The interlayer binding energy and mean nearest-neighbour distance of sheets that contain indium

In this example, UPET and PET-MAD-S 1.6+D3(BJ) were used to calculate the interlayer binding energy and mean nearest-neighbour distance for 7 sheets that contain indium, and the results are collected in the table below.

| crystal | form | binding energy of the two layers (J/m²) | mean nearest-neighbour distance (Å) |
|---|---|---|---|
| InTe | turned 180°, Te over Te | 0.164 | 2.81 |
| GaInTe2 | turned 180°, Te over Te | 0.152 | 2.68 |
| InSe | turned 180°, Se over In | 0.293 | 2.64 |
| In2SeS | turned 180°, Se over a hollow | 0.286 | 2.58 |
| GaInSe2 | turned 180°, Se over Se | 0.163 | 2.56 |
| GaInSeS | parallel, S over a hollow | 0.301 | 2.49 |
| GaInS2 | parallel, S over a hollow | 0.302 | 2.43 |

One trend stands out: when the mean nearest-neighbour distance is larger, the interlayer binding energy is in most cases lower. Not every pair follows it. Compare InSe and GaInSe2: the mean nearest-neighbour distance of InSe is 2.64 Å, that of GaInSe2 is 2.56 Å, but for the interlayer binding energy we find 0.293 J/m² for InSe and 0.163 J/m² for GaInSe2, so the interlayer binding energy of InSe is higher. A quick scan shows that the mean nearest-neighbour distance ranges from 2.43 Å for GaInS2 up to 2.81 Å for InTe.